Here you will find 15 films with (11-20) faces with their ionisation energy, minimum direct gap and electron affinity, each value calculated using vdW-DF as implemented in SIESTA 5.4.2. Structures were relaxed with PBEsol first, and the properties were then calculated on those fixed structures with a different method.

```
crystal          crystal structure                    film  ionisation energy (eV)  minimum direct gap (eV)  electron affinity (eV)
AlGaPN(11-20)                    –   8 Å, N at the surface                     5.0                    0.218                   4.745
AlGaSbP(11-20)                   –  8 Å, Sb at the surface                     4.1                    0.597                   3.876
K4PdPt(11-20)                 R-3m                   5.4 Å                     2.2                    1.147                   1.135
B2PN(11-20)                    R3m                   8.7 Å                     5.0                    1.194                   4.550
Na3LiS4(11-20)               P-6m2                   6.5 Å                     4.1                    1.366                   2.744
InGaZnO4(11-20)                R3m                   8.3 Å                     6.2                    1.692                   4.652
AlGaAsP(11-20)                   –  8 Å, As at the surface                     5.3                    1.737                   4.052
GaAlP2(11-20)                    –   8 Å, P at the surface                     5.6                    1.812                   4.183
AlInO3(11-20)                  R3c                   7.7 Å                     6.7                    1.872                   4.790
MgZn3O4(11-20)                P3m1                   8.1 Å                     5.7                    2.053                   3.683
AlGaO3(11-20)                  R3c                   4.9 Å                     6.9                    2.074                   4.841
ZnGeO3(11-20)                  R-3                   7.5 Å                     7.2                    2.138                   5.058
NaInSe2(11-20)                R-3m                   4.0 Å                     5.7                    2.361                   3.298
GaAlN2(11-20)                 P3m1                   6.3 Å                     5.9                    2.372                   3.504
MgAlGaO4(11-20)                R3m                   7.9 Å                     5.8                    2.583                   3.265
```

There is a general tendency for a larger minimum direct gap to go with a higher ionisation energy. Do not expect it to hold for every pair. There are exceptions, NaInSe2(11-20) among them. Its minimum direct gap (2.361 eV) is larger than that of AlInO3(11-20) (1.872 eV), while its ionisation energy (5.7 eV) is lower than that of AlInO3(11-20) (6.7 eV). For the 5 entries that contain phosphorus, the minimum direct gap averages 1.112 eV. For all other entries the average is 1.966 eV. The minimum direct gap spans a range from 0.218 eV for AlGaPN(11-20) up to 2.583 eV for MgAlGaO4(11-20), which mark the smallest and largest values in the set.